**Poisson's ratio, Debye temperature, formation energy and elastic constant C33 of crystals of space group P4/mmm**

Listed below are 9 crystals of space group P4/mmm. Their Poisson's ratio, Debye temperature, formation energy and elastic constant C33 were calculated in UPET with PET-OMat-S.

| crystal | Poisson's ratio | elastic Debye temperature (K) | formation energy (eV/atom) | C33 (GPa) |
|---|---|---|---|---|
| TiCrC2 | 0.2193 | 818.2 | −0.3294 | 476 |
| ZrGeN2 | 0.3063 | 505.3 | −0.5680 | 346 |
| Fe2NiPt | 0.2786 | 389.6 | −0.1706 | 310 |
| TiAl5Ir | 0.2739 | 449.1 | −0.5511 | 207 |
| FePd | 0.2753 | 381.7 | −0.0563 | 229 |
| CoPdSi4 | 0.3536 | 390.3 | −0.3513 | 171 |
| NiIrSi4 | 0.3816 | 336.3 | −0.4358 | 214 |
| Na2AgN | 0.2917 | 264.1 | 0.1757 | 146 |
| FeNiIr2 | 0.2752 | 393.6 | −0.0414 | 300 |

Crystals with a higher Debye temperature mostly have a higher elastic constant C33. Against the trend, TiAl5Ir has a higher Debye temperature than Fe2NiPt, 449.1 K against 389.6 K, while its elastic constant C33 of 207 GPa is lower than the 310 GPa of Fe2NiPt. TiCrC2 has the highest Debye temperature (818.2 K), and Na2AgN has the lowest Debye temperature (264.1 K). For Fe2NiPt and CoPdSi4, Debye temperature is nearly equal at 389.6 K and 390.3 K, yet elastic constant C33 is 310 GPa and 171 GPa.